The formation energy, mean nearest-neighbour distance and density were calculated for 12 crystals that contain zirconium. The method is MACE-MPA-0+D3(BJ). The program is MACE.

```
crystal      structure  formation energy (eV/atom)  mean nearest-neighbour distance (Å)  density (g/cm³)
Mg2ZrSiO6         Pmm2                     -2.8016                               1.8541             3.63
Zr2TiSnO8        I-42m                     -2.9959                               2.0005             5.89
Zr2HfTiS4O4         C2                     -2.3096                               2.0934             4.86
KLaZrSnO6      P-42_1m                     -2.8717                               2.1795             5.88
Zr2HfTiS6O2         C2                     -1.7478                               2.2206             4.04
Sr2ZrHfO6        Fm-3m                     -3.5224                               2.2361             6.30
Ba2ZrSnO6        Fm-3m                     -2.9916                               2.2636             6.54
Zr2HfTiS8         C222                     -1.4532                               2.4539             4.27
ZrHf2S6          P-3m1                     -1.6795                               2.5445             5.43
ZrSn4S10         P-3m1                     -0.7708                               2.5717             4.45
ZrHf3Se5S3        P3m1                     -1.4965                               2.6048             6.70
Zr3HfSe8          C2/c                     -1.1982                               2.6329             6.50
```

The mean nearest-neighbour distance and the formation energy tend to rise together. A larger mean nearest-neighbour distance mostly goes with a higher formation energy. One exception is Sr2ZrHfO6. It has a larger mean nearest-neighbour distance than Mg2ZrSiO6 (2.2361 Å against 1.8541 Å), but a lower formation energy (-3.5224 eV/atom against -2.8016 eV/atom). The trend likewise fails for Ba2ZrSnO6 and Zr2HfTiS4O4. With 2.2636 Å, Ba2ZrSnO6 has a larger mean nearest-neighbour distance than Zr2HfTiS4O4 at 2.0934 Å. But Ba2ZrSnO6 has a lower formation energy: -2.9916 eV/atom against -2.3096 eV/atom. For Zr2HfTiS6O2, the mean nearest-neighbour distance is 2.2206 Å and the formation energy is -1.7478 eV/atom. For Sr2ZrHfO6, they are 2.2361 Å and -3.5224 eV/atom. So the mean nearest-neighbour distance matches closely, but the formation energy clearly differs.